### Computed values of work function, surface energy and mean nearest-neighbour distance: films that contain boron

For each of 8 films that contain boron, the table gives work function, surface energy and mean nearest-neighbour distance. The values come from calculations with r2SCAN, carried out in the unnamed plane-wave code.

| crystal | crystal structure | film | work function (eV) | surface energy (J/m²) | mean nearest-neighbour distance (Å) |
|---|---|---|---|---|---|
| TiB2(11-20) | P6/mmm | 7.5 Å | 4.646 | 4.155 | 1.93 |
| TiNbB2(010) | Amm2 | 9.8 Å | 3.898 | 3.694 | 2.06 |
| ThB12(001) | Fm-3m | 3.8 Å | 4.982 | 3.387 | 1.72 |
| CoB(001) | Pnma | 7.8 Å | 5.198 | 3.341 | 1.89 |
| Lu2AlGaB8(010) | Amm2 | 9.2 Å | 4.221 | 2.847 | 1.96 |
| Co2MoB4(001) | Immm | 6.2 Å | 5.081 | 2.615 | 1.93 |
| RuOsB4(110) | Pmm2 | 7.3 Å | 5.427 | 2.203 | 1.89 |
| Ti2BC(100) | P2_1/m | 13.1 Å | 3.122 | 1.717 | 2.01 |

The work function is largest for RuOsB4(110) (5.427 eV) and smallest for Ti2BC(100) (3.122 eV). The table shows a tendency for the mean nearest-neighbour distance to be smaller in crystals whose work function is larger.

An exception is CoB(001): its work function is larger than that of ThB12(001) (5.198 eV against 4.982 eV), but its mean nearest-neighbour distance is larger (1.89 Å against 1.72 Å). For the 3 entries that contain titanium, the mean work function is 3.889 eV, compared with 4.982 eV for all other entries.